# Table of mean nearest-neighbour distance and basal-plane product of resistivity and mean free path for crystals of space group I4/mmm

This table gives calculated mean nearest-neighbour distance and basal-plane product of resistivity and mean free path for 8 crystals of space group I4/mmm. The calculations used PBEsol and were run in Quantum ESPRESSO 7.5.

| crystal | mean nearest-neighbour distance (Å) | basal-plane product of resistivity and mean free path (×10⁻¹⁶ Ω m²) |
|---|---|---|
| CuRh2 | 2.6183 | 5.038 |
| NiAg2 | 2.6437 | 7.662 |
| TiNbAl2 | 2.7917 | 10.944 |
| YFe2Si2 | 2.4020 | 13.288 |
| LaAl4 | 2.7316 | 14.299 |
| Ti2Ag | 2.8083 | 14.681 |
| YNi2P2 | 2.3856 | 17.049 |
| YIr2Si2 | 2.5298 | 20.258 |

The largest mean nearest-neighbour distance belongs to Ti2Ag (2.8083 Å), the smallest to YNi2P2 (2.3856 Å). The basal-plane product of resistivity and mean free path and the mean nearest-neighbour distance of these crystals show no evident connection.